### Calculated minimum direct gap, electron affinity, surface energy and ionisation energy of films with (11-20) faces that contain arsenic

Below are calculated minimum direct gap, electron affinity, surface energy and ionisation energy for 10 films with (11-20) faces that contain arsenic. The values come from PBEsol calculations run in GPAW.

```
crystal	crystal structure	film	minimum direct gap (eV)	electron affinity (eV)	surface energy (J/m²)	ionisation energy (eV)
Li2AlAuAs2(11-20)	R3m	8.5 Å	0.881	3.5	0.392	4.10
Ga3AsP2(11-20)	P3m1	3.9 Å	2.062	3.6	0.679	5.40
In2SbAs(11-20)	R3m	4.5 Å	1.494	3.7	0.396	4.97
AlInSbAs(11-20)	P3m1	4.3 Å	1.671	3.7	0.474	5.39
AlAs(11-20)	wurtzite	4.0 Å	2.065	3.8	0.656	5.75
Al2AsP(11-20)	P3m1	15.7 Å	1.574	3.9	0.791	5.43
AlInAs2(11-20)	R3m	10.4 Å	1.058	4.3	0.645	5.13
Ga2AsN(11-20)	P3m1	5.4 Å	0.994	4.5	0.538	5.05
In3AsPN(11-20)	P3m1	6.0 Å	0.691	4.5	0.566	4.96
ZnPtAs2(11-20)	R3m	4.0 Å	0.632	4.6	0.379	4.95
```

- Of all entries, the minimum direct gap is largest for AlAs(11-20), at 2.065 eV, and smallest for ZnPtAs2(11-20), at 0.632 eV.
- The minimum direct gap follows the ionisation energy in most cases: a higher ionisation energy, a larger minimum direct gap.
- Compare Al2AsP(11-20) and Ga3AsP2(11-20): ionisation energy 5.43 eV and 5.40 eV, minimum direct gap 1.574 eV and 2.062 eV. Despite the higher ionisation energy, Al2AsP(11-20) has the smaller minimum direct gap.
- In2SbAs(11-20) and In3AsPN(11-20) are close in ionisation energy, at 4.97 eV and 4.96 eV, yet their minimum direct gap differs markedly, 1.494 eV for In2SbAs(11-20) and 0.691 eV for In3AsPN(11-20).